**Outward shift of the neighbours, defect formation energy and maximum shift of a host atom of point defects in crystals that contain sulfur**

The table below holds the outward shift of the neighbours, defect formation energy and maximum shift of a host atom for 11 point defects in crystals that contain sulfur. All values are computed with PBE in VASP 6.6.1.

```
crystal,crystal structure,defect,mean outward shift of neighbours (Å),defect formation energy (eV),max. shift of a host atom (Å)
Mg4TeSeS2,P3m1,"Mg vacancy (next to 3 S and 1 Te), cell of 31 atoms",-0.017,4.52,0.327
Zr2CS,P6_3/mmc,"S vacancy, cell of 31 atoms",0.007,3.99,0.026
Ag4SeS,Amm2,"Ag-on-Se antisite, cell of 24 atoms",-0.025,2.01,0.758
ZrHfPtS6,–,"Hf vacancy, sheet, cell of 35 atoms",-0.112,8.57,0.244
CuS,P6_3/mmc,"Cu vacancy (4-fold site), cell of 35 atoms",0.042,0.68,0.129
MgZn2SeS2,P3m1,"Mg vacancy, cell of 23 atoms",-0.053,5.22,0.102
Zn3SeS2,Cm,"S-on-Se antisite, +1.2% biaxial strain in the (11-20) plane, cell of 24 atoms",-0.079,-0.20,0.092
Mg2Zn3CdS6,P3m1,"S vacancy (site 2 of 6), cell of 35 atoms",-0.308,3.74,0.544
Zn5SeS4,I-4,"Zn vacancy (next to 3 S and 1 Se), cell of 29 atoms",-0.056,3.88,0.118
InPS4,I-4,"In vacancy, cell of 29 atoms",0.357,3.93,1.084
ZnS,R3m,"Zn vacancy (site 5 of 5), cell of 29 atoms",-0.027,4.12,0.074
```

Of all the crystals here, the In vacancy in InPS4 has the largest outward shift of the neighbours (0.357 Å) and the S vacancy in Mg2Zn3CdS6 the smallest outward shift of the neighbours (-0.308 Å). Across this table, the outward shift of the neighbours shows no clear dependence on the maximum shift of a host atom. I split the table into the 5 crystals that contain zinc and the others. The mean outward shift of the neighbours is -0.105 Å for the first group and 0.042 Å for the second.

Defect energies in this data set refer to neutral defects, with atoms exchanged with the pure elements.